**Films with (11-20) faces, calculated band gap and electron affinity**

The table below lists the band gap and electron affinity of 7 films with (11-20) faces, as calculated with RPBE in SIESTA. Prior to these calculations, all structures were relaxed with PBEsol.

| crystal | crystal structure | film | band gap (eV) | electron affinity (eV) |
|---|---|---|---|---|
| GaInAs2(11-20) | R3m | 6.2 Å | 0.38 | 4.4 |
| GeTe(11-20) | R3m | 10.4 Å | 0.54 | 3.9 |
| AlIn2AsP2(11-20) | P3m1 | 6.1 Å | 0.61 | 4.5 |
| MgGeN2(11-20) | P3m1 | 8.0 Å | 0.84 | 3.7 |
| TaCuO3(11-20) | R-3c | 7.8 Å | 1.40 | 4.0 |
| MgCd3Se3S(11-20) | R3m | 10.6 Å | 1.93 | 3.8 |
| MgScGaO4(11-20) | R3m | 8.2 Å | 3.22 | 2.2 |

For most entries, a larger electron affinity is accompanied by a smaller band gap. This does not hold for AlIn2AsP2(11-20) and GaInAs2(11-20). The electron affinity of AlIn2AsP2(11-20) is larger (4.5 eV against 4.4 eV), but its band gap is larger (0.61 eV against 0.38 eV). The electron affinity ranges from 2.2 eV for MgScGaO4(11-20) to 4.5 eV for AlIn2AsP2(11-20).